Listed here are the maximum atomic spin moment and work function of 8 films with (001) faces, as obtained from PBEsol calculations run in VASP. The calculations used structures that had first been relaxed with PBE.

| crystal | crystal structure | film | max. spin moment of an atom (μB) | work function (eV) |
|---|---|---|---|---|
| MnSi(001) | P2_13 | 4.5 Å | 2.83 | 4.48 |
| Fe(001) | bcc | 4.2 Å | 2.92 | 3.85 |
| Mn2As(001) | P4/nmm | 19.0 Å | 3.38 | 3.64 |
| Sr2FeO4(001) | – | 12 Å, Sr at the surface | 2.75 | 2.60 |
| Ni(001) | fcc | 21.1 Å | 0.72 | 5.00 |
| VO2(001) | rutile | 4.3 Å | 0.81 | 4.99 |
| CoTe2(001) | Pnnm | 9.8 Å | 0.01 | 4.76 |
| SrMgFeO4(001) | – | 12 Å, Mg at the surface | 2.60 | 4.72 |

Of the crystals in the table, Mn2As(001) has the largest maximum atomic spin moment (3.38 μB) and CoTe2(001) the smallest (0.01 μB). There is a tendency for the work function to be smaller when the maximum atomic spin moment is larger. One exception is Fe(001). Its maximum atomic spin moment is larger than that of Sr2FeO4(001) (2.92 μB against 2.75 μB), and still its work function, at 3.85 eV, is larger than that of Sr2FeO4(001), at 2.60 eV. The mean maximum atomic spin moment is 2.76 μB for the 3 crystals that contain iron and 1.55 μB for all others.